### Crystals of three elements: band gaps

Ran 8 crystals of three elements in GPAW 26.7.0 with PBEsol+D3(BJ). The table lists the resulting band gaps. Note on geometry. Relaxed earlier with r2SCAN+D3(BJ), a different method. Mean atomic mass is not a calculated result. It follows from the formula.

| crystal | structure | band gap (eV) | mean atomic mass (u) |
|---|---|---|---|
| BiSCl | Pnma | 1.733 | 92 |
| In2SeS | Pm | 0.560 | 85 |
| Cu2SeBr2 | Pmmm | 0.000 | 73 |
| SrPbF4 | P4/nmm | 4.003 | 62 |
| GeSnO3 | C2/m | 0.661 | 48 |
| H2Se6C7 | P-1 | 0.780 | 37 |
| CuGeO3 | Pmma | 0.000 | 37 |
| LiHO | P4/nmm | 4.303 | 8 |

In this table, band gap does not track mean atomic mass in any visible way.